Listed are 6 crystals of space group P-62m that contain selenium. For each, minimum optical phonon frequency, density, lattice parameter c and mean nearest-neighbour distance were calculated with PET-MAD-S 1.6, using UPET 0.3.1.

```
crystal   min. optical phonon at Γ (cm⁻¹)  density (g/cm³)  c (Å)  mean nearest-neighbour distance (Å)
Na5LiSe6                              -43             3.29   5.66                                2.695
K5LiSe3                                36             2.30   4.81                                2.933
Rb5CuSe3                               18             3.35   5.16                                2.979
K5AgSe3                                34             2.74   4.81                                2.984
Rb5AuSe3                               17             3.84   5.09                                3.061
Rb5AgSe3                               15             3.49   5.04                                3.074
```

Of all entries, K5LiSe3 has the highest minimum optical phonon frequency, at 36 cm⁻¹, and Na5LiSe6 the lowest, at -43 cm⁻¹. Crystals with a larger lattice parameter c tend to have a lower minimum optical phonon frequency. Rb5CuSe3 and Rb5AgSe3 do not follow this tendency. The lattice parameter c of Rb5CuSe3 is larger (5.16 Å vs. 5.04 Å), yet its minimum optical phonon frequency is higher than that of Rb5AgSe3 (18 cm⁻¹ vs. 15 cm⁻¹). Minimum optical phonon frequency neither rises nor falls consistently down the group in the series Rb5CuSe3 18 cm⁻¹, Rb5AgSe3 15 cm⁻¹, Rb5AuSe3 17 cm⁻¹. In the phonon tables, imaginary frequencies are listed as negative numbers. Any such entry indicates that the structure is not stable in this form.